### Sulfur vacancies in crystals that contain sulfur and their calculated maximum shift of a host atom, defect formation energy and outward shift of the neighbours

The following table summarises the maximum shift of a host atom, defect formation energy and outward shift of the neighbours obtained so far for 9 sulfur vacancies in crystals that contain sulfur. Every value comes from a calculation with SevenNet-l3i5, run in SevenNet.

| crystal | crystal structure | defect | max. shift of a host atom (Å) | defect formation energy (eV) | mean outward shift of neighbours (Å) |
|---|---|---|---|---|---|
| Zr2SN2 | P6_3/mmc | S vacancy, cell of 39 atoms | 0.1 | 3.318 | 0.01 |
| Zn5TeSeS3 | R3m | S vacancy (site 3 of 3), cell of 29 atoms | 1.3 | 3.211 | −0.25 |
| BeCd3Se2S2 | P3m1 | S vacancy (next to 4 Cd), cell of 31 atoms | 0.9 | 2.816 | −0.39 |
| Pb2SeS | R-3m | S vacancy, cell of 27 atoms | 0.1 | 1.733 | 0.07 |
| Pb5SeS4 | R-3m | S vacancy (site 2 of 2), cell of 29 atoms | 0.1 | 1.683 | 0.08 |
| PbS | rock salt | S vacancy, cell of 31 atoms | 0.1 | 0.823 | 0.10 |
| CoS2 | Pa-3 | S vacancy, cell of 23 atoms | 0.2 | 0.404 | 0.11 |
| NiS | R3m | S vacancy, cell of 29 atoms | 0.2 | 0.360 | 0.17 |
| Sb2Te2S | – | S vacancy, sheet, cell of 34 atoms | 0.4 | 0.255 | 0.24 |

Looking across the table, the defect formation energy and the outward shift of the neighbours mostly move in opposite directions, so that a higher defect formation energy usually comes with a smaller outward shift of the neighbours. This tendency does not hold everywhere. The S vacancy in Zr2SN2 has a higher defect formation energy than the S vacancy in BeCd3Se2S2 (3.318 eV against 2.816 eV), yet its outward shift of the neighbours of 0.01 Å is larger than the −0.39 Å of the S vacancy in BeCd3Se2S2.